# Table: electronic permittivity, density and volume per atom of crystals that contain aluminium

For 6 crystals that contain aluminium, the electronic permittivity, density and volume per atom were calculated with LDA in VASP. The results are given below. The column for mean atomic mass is derived from the formula of each crystal and involves no calculation.

| crystal | mean atomic mass (u) | electronic relative permittivity | density (g/cm³) | volume per atom (Å³) |
|---|---|---|---|---|
| TaAlSiGeO8 (I-4m2) | 36.39 | 4.302 | 6.110 | 9.888 |
| LaAl2BiO6 (R32) | 49.78 | 5.886 | 7.864 | 10.512 |
| GaAlP2 (P-4m2) | 39.66 | 9.450 | 3.307 | 19.915 |
| AlP (zinc blende) | 28.98 | 8.322 | 2.387 | 20.158 |
| Al4GaAs5 (Imm2) | 55.23 | 10.183 | 4.091 | 22.417 |
| AlAs (wurtzite) | 50.95 | 9.471 | 3.763 | 22.483 |

There is a positive tendency: where the electronic permittivity is higher, the volume per atom is usually larger. Compare GaAlP2 and AlP: the electronic permittivity is 9.450 for GaAlP2 and 8.322 for AlP, so GaAlP2 has the higher electronic permittivity. Its volume per atom is nevertheless smaller, at 19.915 Å³ against 20.158 Å³.

LDA usually gives volumes slightly smaller than measured, and so densities slightly too high.